### Crystals of space group R3m: computed minimum optical phonon frequency and mean nearest-neighbour distance

Listed here are the minimum optical phonon frequency and mean nearest-neighbour distance of 10 crystals of space group R3m. All values were obtained from PBE calculations run in CP2K.

| crystal | min. optical phonon at Γ (cm⁻¹) | mean nearest-neighbour distance (Å) |
|---|---|---|
| B2AsN | 229.7 | 1.7276 |
| Al2O3 | 224.2 | 1.8815 |
| Al2CO | 190.1 | 1.9203 |
| AlGaCO | 141.9 | 1.9433 |
| CaTiO3 | 52.6 | 1.9909 |
| InBSbAs | 50.0 | 2.3277 |
| Si3Ge | 96.7 | 2.3840 |
| GaInP2 | 92.3 | 2.4393 |
| SiGe9 | 45.2 | 2.4790 |
| HgPbTeSe | 16.3 | 2.8536 |

Minimum optical phonon frequency and mean nearest-neighbour distance run roughly against each other: the crystals with a higher minimum optical phonon frequency mostly have a smaller mean nearest-neighbour distance. Exceptions exist, such as Si3Ge compared with CaTiO3. The minimum optical phonon frequency of Si3Ge (96.7 cm⁻¹) is higher than that of CaTiO3 (52.6 cm⁻¹), but its mean nearest-neighbour distance (2.3840 Å) is larger than 1.9909 Å.

Likewise, for GaInP2 and InBSbAs the minimum optical phonon frequency is higher for GaInP2 (92.3 cm⁻¹ against 50.0 cm⁻¹), while the mean nearest-neighbour distance of GaInP2 is larger (2.4393 Å against 2.3277 Å). Of the crystals listed, 3 contain aluminium. Their mean minimum optical phonon frequency is 185.4 cm⁻¹, against 83.3 cm⁻¹ for the remainder. Of all entries, B2AsN has the highest minimum optical phonon frequency, at 229.7 cm⁻¹, while HgPbTeSe has the lowest minimum optical phonon frequency, at 16.3 cm⁻¹.